## Crystals of three elements: formation energy and minimum optical phonon frequency

We look at the formation energy and minimum optical phonon frequency of 16 crystals of three elements. The numbers are calculated, not measured. The method is PBEsol, and the program is the unnamed code.

| crystal | structure | formation energy (eV/atom) | min. optical phonon at Γ (cm⁻¹) |
|---|---|---|---|
| GaInN2 | R-3m | 0.06 | 128 |
| InNi2Ag | Heusler | -0.01 | 152 |
| Cu2TeSe | P-6m2 | -0.02 | 87 |
| PtRuW2 | Pmm2 | -0.13 | 92 |
| MgAgSn | half-Heusler | -0.20 | 141 |
| MgHg4Te5 | I-4m2 | -0.27 | 19 |
| Zr4As4C | I4/mmm | -0.36 | -70 |
| Zn2CdTe3 | P6_3mc | -0.37 | 21 |
| Zn3CdTe4 | Pmm2 | -0.39 | 38 |
| NbAl2Ir | P4/mmm | -0.50 | 97 |
| TiPdSi2 | Pmc2_1 | -0.56 | 92 |
| WMo5N6 | C2/m | -0.57 | 120 |
| MgCdTe2 | P-4m2 | -0.60 | 41 |
| Pt8Si3Ge | P2/m | -0.66 | 43 |
| CdCoO2 | R-3m | -0.73 | 122 |
| HfTiO4 | I4_1md | -3.29 | 64 |

GaInN2 has the highest formation energy here, 0.06 eV/atom. HfTiO4 has the lowest, -3.29 eV/atom. Compare the formation energy with the minimum optical phonon frequency. No clear pattern connects the two in this table. Negative values in the phonon table are not physical frequencies. They represent imaginary frequencies. An imaginary frequency tells us that the structure cannot remain stable as it is.